**The effective electron mass and band gap of crystals of four elements**

The table lists the effective electron mass and band gap of 11 crystals of four elements. The values were calculated with PBE in VASP 6.6.1. The crystal structures had been relaxed with PBEsol before these calculations. The band gaps from PBE are usually smaller than the measured ones.

```
crystal     structure  electron mass (mₑ)  band gap (eV)
TiSi2SnO8        P3m1               1.087           3.42
ZnCdC2O6          R32               0.711           3.27
BaZrAl2O6         R32               1.051           3.11
Sr2HfTiO6        Pmm2               1.797           2.49
HfSiSn2O8          Pm               0.319           1.99
YAlGa2N4           Pm               0.189           1.34
AlGaAsP            Pc               0.119           1.21
Sc2In2BN5          Cm               0.252           0.79
AlInCu2O4        R-3m               0.530           0.78
BaCaMg4Sb4       P2/m               0.291           0.72
YSc2AlN4        I-4m2               0.222           0.40
```

Among these crystals, the band gap is largest for TiSi2SnO8 and smallest for YSc2AlN4. The values are 3.42 eV and 0.40 eV. The band gap and the effective electron mass tend to rise together. A larger band gap usually goes with a larger effective electron mass. Compare YAlGa2N4 and AlInCu2O4. The band gap is 1.34 eV for YAlGa2N4 and 0.78 eV for AlInCu2O4. The effective electron mass is 0.189 mₑ for YAlGa2N4 and 0.530 mₑ for AlInCu2O4. So YAlGa2N4 has the larger band gap but the smaller effective electron mass. AlGaAsP is another exception. Its band gap of 1.21 eV is larger than that of BaCaMg4Sb4 (0.72 eV), yet its effective electron mass of 0.119 mₑ is smaller than the 0.291 mₑ of BaCaMg4Sb4. The mean band gap is 2.51 eV for the 6 crystals that contain oxygen. It is 0.89 eV for the rest.